The following table summarizes calculated minimum direct gap and effective hole mass for 8 crystals of three elements. The calculations employed BLYP as implemented in VASP 6.6.1. All calculations were performed on structures previously relaxed at the r2SCAN level. The mean atomic mass listed in the table is derived from the composition rather than from the calculations.

| crystal | structure | minimum direct gap (eV) | hole mass (mₑ) | mean atomic mass (u) |
|---|---|---|---|---|
| Zn6Se5S | R3 | 1.4 | 0.303 | 68 |
| Nb2Pd3S8 | Pbam | 0.9 | 0.815 | 59 |
| KSbS2 | C2/c | 1.7 | 0.953 | 56 |
| Mg6Se5S | R3 | 2.9 | 0.652 | 48 |
| Sc3In2N5 | Immm | 1.1 | 0.560 | 43 |
| YNbO4 | P2/c | 3.8 | 1.827 | 41 |
| LiNbS3 | R3c | 1.1 | 0.832 | 39 |
| SnSiO4 | P2 | 2.3 | 5.092 | 35 |

- The mean atomic mass generally runs counter to the effective hole mass, being lower in crystals whose effective hole mass is larger.
- A counterexample is given by Nb2Pd3S8 and Sc3In2N5. With an effective hole mass of 0.815 mₑ, Nb2Pd3S8 exceeds Sc3In2N5 (0.560 mₑ) in this respect, but its mean atomic mass, 59 u, is higher than the 43 u found for Sc3In2N5.
- The largest effective hole mass in the table, 5.092 mₑ, belongs to SnSiO4, and the smallest, 0.303 mₑ, to Zn6Se5S.
- The mean effective hole mass is 0.711 mₑ for the 5 crystals that contain sulfur and 2.493 mₑ for all others.